# Volume per atom and density for a set of crystals of space group I4/mmm

Below you will find 15 crystals of space group I4/mmm with their volume per atom and density, all of them computed with PET-OMat-S in UPET.

```
crystal    volume per atom (Å³)  density (g/cm³)
YPd2Si2                  17.183             6.92
Ag                       17.916            10.00
AgPd3                    15.856            11.18
CuBi2O4                  14.015             9.23
BaNi2Ge2                 20.550             6.46
Cd                       23.195             8.05
DyMn2Si2                 15.596             7.00
CaCo2Si2                 15.037             4.73
CaPd2Si2                 17.663             5.81
Zn4NiCu3                 12.702             8.35
ThPd2Si2                 17.948             9.27
Cs2HgPdI6                44.838             4.94
VCo3                     11.077             8.54
Si2Ge                    16.838             4.23
ZrH2                      9.153             5.64
```

Cs2HgPdI6 has the largest volume per atom in the table, 44.838 Å³, and ZrH2 the smallest, 9.153 Å³. Knowing the volume per atom of one of these crystals doesn't tell you much about its density. The density is the mean atomic mass divided by the volume per atom. With the mass in u and the volume in Å³, multiplying by 1.6605 gives g/cm³. Compare AgPd3 and DyMn2Si2. Their volumes per atom are 15.856 Å³ and 15.596 Å³, nearly equal, but their densities are 11.18 g/cm³ and 7.00 g/cm³.